**On the minimum direct gaps of crystals that contain aluminium**

For 16 crystals that contain aluminium, the minimum direct gaps were calculated with LDA, using Elk 10.4.9. The results are collected in the following table. The calculations started from structures that had already been relaxed with PBE. The mean atomic mass listed in the table followed from the formula alone, not from the calculations.

```
crystal     structure  minimum direct gap (eV)  mean atomic mass (u)
Al3BiSb2        I-4m2                      0.5                    89
AlInAs2         P-4m2                      0.3                    73
Al3Sb2As        I-4m2                      0.8                    67
AlGa2As3        I-4m2                      0.4                    65
Al3Sb2P         I-4m2                      0.7                    59
InAlN2           P3m1                      0.9                    42
Al2AsP            R3m                      2.0                    40
ScAlGaN3         P3m1                      1.9                    31
YScAl2O6        P-3m1                      4.0                    28
ScAlN2           R-3m                      2.5                    25
AlF3             R-3c                      7.2                    21
AlF3        ReO3 type                      8.0                    21
AlN         NiAs type                      4.9                    20
AlN       zinc blende                      4.0                    20
NaAlO2           R-3m                      4.6                    20
AlH3             R-3c                      1.9                     8
```

The mean atomic mass and the minimum direct gap largely ran against each other: a higher mean atomic mass usually came with a smaller minimum direct gap. One exception was AlF3 (R-3c): its mean atomic mass was higher than that of AlH3 (21 u against 8 u), yet its minimum direct gap, 7.2 eV, was larger than the 1.9 eV of AlH3. AlF3 (ReO3 type) and AlN (zinc blende) also ran against the tendency. AlF3 (ReO3 type) had the higher mean atomic mass, 21 u against 20 u, but its minimum direct gap was larger, 8.0 eV compared with 4.0 eV. For the 3 crystals that contain antimony, the mean minimum direct gap was 0.7 eV. For the rest of the table it was 3.3 eV. The values of the minimum direct gap spanned the range between AlInAs2, with 0.3 eV, and AlF3 (ReO3 type), with 8.0 eV.